For a first look at crystals that contain copper, the table shows the shear modulus, transverse speed of sound and maximum zone-centre phonon frequency without LO shift of 9 of them, as calculated with EAM in LAMMPS 22 Jul 2025. Unlike the other columns, the mean atomic mass is not calculated from the crystal structure but from the formula alone.

```
crystal,shear modulus (GPa),mean atomic mass (u),transverse speed of sound (km/s),"max. phonon at Γ, no LO shift (cm⁻¹)"
AlCu2Ag2 (R3m),32.1,73.96,2.0,262.56
CoCu3 (P-6m2),52.0,62.39,2.4,277.87
NiCu2Pt (R-3m),50.7,95.22,2.0,283.54
Co2Cu2Ag (R-3m),36.5,70.57,2.0,289.09
CoNi2Cu2 (R-3m),69.1,60.68,2.8,298.16
CoCu (C2),61.5,61.24,2.6,302.60
Co3Ni3Cu2 (P4mm),72.2,60.00,2.9,310.07
Co5Ni2Cu (P3m1),67.7,59.45,2.8,313.92
TiAlCu (Imma),29.9,46.13,2.4,429.20
```

There is a tendency here: a higher mean atomic mass usually goes along with a lower maximum zone-centre phonon frequency without LO shift. Here is one case that does not fit: the mean atomic mass is 95.22 u for NiCu2Pt and 73.96 u for AlCu2Ag2, while the maximum zone-centre phonon frequency without LO shift is 283.54 cm⁻¹ for NiCu2Pt and 262.56 cm⁻¹ for AlCu2Ag2, so NiCu2Pt has the higher maximum zone-centre phonon frequency without LO shift of the two. The maximum zone-centre phonon frequency without LO shift runs from 262.56 cm⁻¹ for AlCu2Ag2 up to 429.20 cm⁻¹ for TiAlCu.